# Crystals that contain nitrogen and their calculated Fermi velocity and density of states near the Fermi level

We computed the Fermi velocity and density of states near the Fermi level of 12 crystals that contain nitrogen with MS2 in VASP. The values are listed below. All structures were taken from an earlier relaxation with r2SCAN.

| crystal | structure | mean Fermi velocity (×10⁵ m/s) | DOS within 0.2 eV of the Fermi level (states/eV per atom) |
|---|---|---|---|
| MoN | NiAs type | 7.1 | 0.46 |
| TiMoN2 | R-3m | 5.4 | 0.50 |
| WMoN2 | R-3m | 5.1 | 0.70 |
| In2SbN | R3m | 4.9 | 0.31 |
| ZrMoN2 | R-3m | 4.8 | 0.51 |
| NbN | NiAs type | 4.4 | 0.19 |
| RuMoN2 | R-3m | 4.1 | 0.78 |
| HfTi2N | Cmmm | 3.7 | 0.41 |
| NbN | zinc blende | 3.7 | 0.71 |
| HfMo2N | Cmmm | 3.5 | 0.77 |
| HfW2N | Cmmm | 3.5 | 0.70 |
| NbN | wurtzite | 3.2 | 0.27 |

The density of states near the Fermi level ranges from 0.19 states/eV per atom for NbN (NiAs type) to 0.78 states/eV per atom for RuMoN2. The density of states near the Fermi level does not follow the Fermi velocity in any obvious way here. If the table is split into the 6 crystals that contain molybdenum and the others, the mean density of states near the Fermi level is 0.62 states/eV per atom for the first group and 0.43 states/eV per atom for the second.